## Table of mean nearest-neighbour distance and surface energy for films that contain aluminium

The table below lists the mean nearest-neighbour distance and surface energy of 10 films that contain aluminium, all calculated with EAM in LAMMPS.

\begin{tabular}{lrrrr}
\hline
crystal & crystal structure & film & mean nearest-neighbour distance (Å) & surface energy (J/m²) \\
\hline
ZrAlCu2(110) & Heusler & 6.6 Å & 2.6776 & 1.66 \\
TaAlCo2(110) & Heusler & 6.2 Å & 2.5416 & 1.61 \\
Al2CoNi2(010) & Imm2 & 5.3 Å & 2.4516 & 2.41 \\
AlNi(001) & Pmmn & 15.3 Å & 2.4370 & 1.70 \\
Al5Ag(001) & P2/m & 13.9 Å & 2.8296 & 0.98 \\
AlCu(110) & P4/mmm & 11.8 Å & 2.5781 & 1.43 \\
Al2Co(10-10) & P-3m1 & 9.5 Å & 2.4895 & 1.75 \\
Al3Co(11-20) & R-3m & 8.4 Å & 2.4935 & 1.82 \\
Al2CoNi(110) & P4/mmm & 6.0 Å & 2.4284 & 2.45 \\
TiAlCu2(110) & P4mm & 4.1 Å & 2.5919 & 1.34 \\
\hline
\end{tabular}

The mean nearest-neighbour distance ranges from 2.4284 Å for Al2CoNi(110) up to 2.8296 Å for Al5Ag(001). As a rule, though not without exceptions, the crystals whose surface energy is higher are those whose mean nearest-neighbour distance is smaller. Not every pair follows the trend. Compare ZrAlCu2(110) and AlCu(110): the surface energy is 1.66 J/m² for ZrAlCu2(110) and 1.43 J/m² for AlCu(110), while the mean nearest-neighbour distance is 2.6776 Å and 2.5781 Å, so here the mean nearest-neighbour distance is larger for the crystal whose surface energy is higher. Another counterexample is found in Al3Co(11-20) and AlNi(001), since Al3Co(11-20) has the higher surface energy of the two (1.82 J/m², compared with 1.70 J/m² for AlNi(001)) and yet its mean nearest-neighbour distance, 2.4935 Å, is larger than the 2.4370 Å of AlNi(001).